Crystals of space group P-6m2: formation energy, density of states near the Fermi level and mean nearest-neighbour distance

The data set covers 10 crystals of space group P-6m2. For each crystal it gives formation energy, density of states near the Fermi level and mean nearest-neighbour distance, calculated with PBE using VASP 6.6.1.

```
crystal    formation energy (eV/atom)  DOS within 0.2 eV of the Fermi level (states/eV per atom)  mean nearest-neighbour distance (Å)
Y2MnCrO6                      -2.6727                                                       0.24                                2.012
ZrHfNi6                       -0.5038                                                       0.27                                2.528
Nb4AlCdC2                     -0.4832                                                       0.43                                2.378
Cr2SiP                        -0.3720                                                       0.55                                2.324
Sc2TlBi3                      -0.2837                                                       0.68                                3.052
NdFeAuSi3                     -0.2781                                                       1.35                                2.580
TaCoN2                        -0.2601                                                       0.96                                2.169
Ni3GeS4O                      -0.2320                                                       0.70                                2.200
Zn5Co3Ru2                      0.0662                                                       0.77                                2.573
NiPtRu2                        0.1535                                                       1.34                                2.595
```

The density of states near the Fermi level ranges from 0.24 states/eV per atom for Y2MnCrO6 to 1.35 states/eV per atom for NdFeAuSi3. A higher density of states near the Fermi level tends to go with a higher formation energy. NdFeAuSi3 and Zn5Co3Ru2 run against this tendency. The density of states near the Fermi level of NdFeAuSi3 is higher, at 1.35 states/eV per atom against 0.77 states/eV per atom. Yet its formation energy is lower, at -0.2781 eV/atom against 0.0662 eV/atom.